The formation energy, density, volume per atom and net spin moment per atom of selected crystals of space group R-3m, as calculated

Each row of the table corresponds to one of 8 crystals of space group R-3m and gives its formation energy, density, volume per atom and net spin moment per atom. The values were calculated with PBEsol using VASP 6.6.1.

```
crystal     formation energy (eV/atom)  density (g/cm³)  volume per atom (Å³)  net moment per atom (μB)
K3NaCrCl6                       -1.631            2.167                28.216                      0.36
K3NaCuCl6                       -1.520            2.282                27.555                      0.09
CsMnCl3                         -1.512            3.631                26.910                      1.00
Li3Ni3AgO8                      -1.010            5.148                 9.307                      0.18
Ni3Ag2SbO8                      -0.802            6.730                11.306                      0.21
CoO                             -0.696            7.132                 8.723                      0.00
Fe5Co4Ni                         0.004            8.697                10.953                      2.10
CoNi                             0.008            9.437                10.349                      1.11
```

As a rule, though not without exceptions, the crystals whose volume per atom is larger are those whose formation energy is lower. An example that runs the other way is Fe5Co4Ni, whose volume per atom of 10.953 Å³ is larger than the 9.307 Å³ of Li3Ni3AgO8, while its formation energy, 0.004 eV/atom, is higher than the -1.010 eV/atom found for Li3Ni3AgO8. Of all entries, K3NaCrCl6 has the largest volume per atom, at 28.216 Å³, while CoO has the smallest volume per atom, at 8.723 Å³.

It should be kept in mind that calculations like these cannot tell whether all of the crystals can be made, and some of them have so far existed only on paper.